The table below lists the density, band gap and mean nearest-neighbour distance of 6 crystals of space group I-4m2 that contain arsenic, all calculated with AM05 in VASP 6.6.1.

| crystal | density (g/cm³) | band gap (eV) | mean nearest-neighbour distance (Å) |
|---|---|---|---|
| Al3SbAs2 | 3.896 | 1.15 | 2.512 |
| Al2InAs3 | 4.418 | 1.02 | 2.496 |
| AlGa2As3 | 4.733 | 0.86 | 2.458 |
| In3SbAs2 | 5.577 | 0.00 | 2.688 |
| Ga3AsN2 | 5.944 | 0.00 | 2.066 |
| GeBiAsTe4 | 6.925 | 0.00 | 2.935 |

For the 3 crystals that contain aluminium, the band gap averages 1.01 eV. The remaining entries average 0.00 eV. The density and the band gap broadly move in opposite directions. Where the density is higher, the band gap is usually smaller.